Calculated mean nearest-neighbour distance and density for crystals of three elements

We run r2SCAN calculations in VASP on 9 crystals of three elements and collect their mean nearest-neighbour distance and density in the table below. Unlike the other columns, the mean atomic mass follows from the formula rather than from the calculations.

| crystal | structure | mean nearest-neighbour distance (Å) | density (g/cm³) | mean atomic mass (u) |
|---|---|---|---|---|
| LiAlC | P6_3/mmc | 2.19 | 2.12 | 15 |
| MgWO4 | P2/c | 1.87 | 6.91 | 45 |
| Ni8Si7Ge | Cm | 2.27 | 6.35 | 46 |
| TaCo2Si2 | I4/mmm | 2.32 | 9.46 | 71 |
| SiGe8Sn | Cm | 2.46 | 5.12 | 73 |
| Sc2Ag2Sn | P4/mbm | 2.83 | 6.83 | 85 |
| CdPbP2 | I-42d | 2.59 | 5.85 | 95 |
| AlWMo2 | P2/m | 2.67 | 10.77 | 101 |
| Tl2TeI6 | Fm-3m | 3.19 | 5.60 | 144 |

Tl2TeI6 has the largest mean nearest-neighbour distance in the table, 3.19 Å, and MgWO4 has the smallest, 1.87 Å. If we compare any two crystals, the one with the larger mean nearest-neighbour distance most often has the higher mean atomic mass as well. One exception shows up with LiAlC and MgWO4: LiAlC has the larger mean nearest-neighbour distance (2.19 Å against 1.87 Å), and still its mean atomic mass is lower, 15 u against 45 u.